**Calculated band gap and mean nearest-neighbour distance for sheets that contain scandium**

What follows is a table of band gap and mean nearest-neighbour distance for 7 sheets that contain scandium, computed with LAK in VASP.

| crystal | band gap (eV) | mean nearest-neighbour distance (Å) |
|---|---|---|
| ScSbTe2Se | 1.10 | 2.93 |
| ScSbTe2S | 1.29 | 2.85 |
| Sc2Pb2S5 | 1.28 | 2.74 |
| Sc2TeSeS | 1.57 | 2.68 |
| ScGe2SbS5 | 1.15 | 2.68 |
| Sc2Ge2S5 | 1.57 | 2.63 |
| ScAlO3 | 2.70 | 1.92 |

Of the crystals in the table, ScAlO3 has the largest band gap (2.70 eV) and ScSbTe2Se the smallest band gap (1.10 eV). As a rough guide, the crystals whose mean nearest-neighbour distance is larger are mostly the ones whose band gap is smaller. An example that does not fit is ScSbTe2S, whose mean nearest-neighbour distance of 2.85 Å is larger than the 2.68 Å of ScGe2SbS5, while its band gap, at 1.29 eV, is larger than the 1.15 eV of ScGe2SbS5.